### Calculated heat capacity at 300 K and elastic constant C44 for crystals that contain germanium

We use VASP 6.6.1 to calculate, with PBEsol, the heat capacity at 300 K and elastic constant C44 of 11 crystals that contain germanium. The table collects the results.

| crystal | isobaric heat capacity at 300 K (J/(K·mol of atoms)) | C44 (GPa) |
|---|---|---|
| Si5Ge (I-4m2) | 20.54 | 72.6 |
| SiGe (wurtzite) | 21.59 | 45.1 |
| LiCo2Ge (Heusler) | 21.86 | 129.4 |
| SiGe3 (P-4m2) | 22.43 | 65.2 |
| SiGe7 (P-43m) | 22.83 | 61.0 |
| Li2AuGe (F-43m) | 23.23 | 66.6 |
| TiPtGe (half-Heusler) | 23.31 | 85.1 |
| TiPdGe (half-Heusler) | 23.35 | 76.9 |
| ZnGeAs2 (I-42d) | 23.40 | 52.1 |
| HfGeTe (P4/nmm) | 24.48 | 79.1 |
| LiAg2Ge (Heusler) | 24.69 | 55.6 |

Knowing the elastic constant C44 of a crystal in this table tells us little about its heat capacity at 300 K. Splitting the table, we find a mean heat capacity at 300 K of 21.85 J/(K·mol of atoms) among the 4 crystals that contain silicon and 23.47 J/(K·mol of atoms) among the remaining ones.